For 10 crystals of space group C2/m, we calculated the shear modulus and maximum zone-centre phonon frequency without LO shift with PET-OMat-S, using UPET. The results are collected in the table below.

\begin{tabular}{lrr}
\hline
crystal & shear modulus (GPa) & max. phonon at Γ, no LO shift (cm⁻¹) \\
\hline
Na2CoSnO4 & 57.1 & 537.2 \\
Y2Sc3AlN6 & 118.8 & 615.6 \\
Y2Sc2InN5 & 106.0 & 575.0 \\
TaW4 & 113.5 & 201.2 \\
ZrTi7N8 & 146.4 & 616.0 \\
Al5Cu4Pt & 62.3 & 369.0 \\
Li2CoRhO4 & 63.2 & 546.5 \\
RbKLa2Te4 & 13.6 & 138.1 \\
Li2FeCoO4 & 63.0 & 539.8 \\
Co3PdSi8 & 43.2 & 390.0 \\
\hline
\end{tabular}

As a rule, the maximum zone-centre phonon frequency without LO shift tends to be higher where the shear modulus is higher. An example that does not fit is TaW4, whose shear modulus (113.5 GPa) is higher than that of Na2CoSnO4 (57.1 GPa), although its maximum zone-centre phonon frequency without LO shift (201.2 cm⁻¹) is lower than that of Na2CoSnO4 (537.2 cm⁻¹).